## Calculated electron affinity and mean nearest-neighbour distance for films that contain indium

Listed are 10 films that contain indium with their electron affinity and mean nearest-neighbour distance, as calculated with PBE in GPAW.

```
crystal           crystal structure                     film  electron affinity (eV)  mean nearest-neighbour distance (Å)
GaInSbAs(100)                  Pmm2                    6.6 Å                   4.471                                2.645
In3As2P(11-20)                 P3m1                    6.5 Å                   4.421                                2.612
InAgSe2(110)                  I-42d                    6.6 Å                   4.333                                2.582
AlInP2(11-20)                   R3m                   10.1 Å                   4.309                                2.411
GaInAs2(11-20)                  R3m                    8.4 Å                   4.015                                2.528
AlIn2P3(11-20)                 P3m1                    8.2 Å                   3.956                                2.451
InP(10-10)                 wurtzite                    3.6 Å                   3.627                                2.513
Al2Ga2InAs5(010)                 Cm                    4.1 Å                   3.617                                2.451
KInTe2(101)                  I4/mcm                    8.5 Å                   3.399                                2.966
NaInI2(010)                       –  12 Å, Na at the surface                   2.833                                3.204
```

Of the crystals listed, GaInSbAs(100) has the largest electron affinity (4.471 eV) and NaInI2(010) the smallest electron affinity (2.833 eV). No clear link between the electron affinity and the mean nearest-neighbour distance appears here.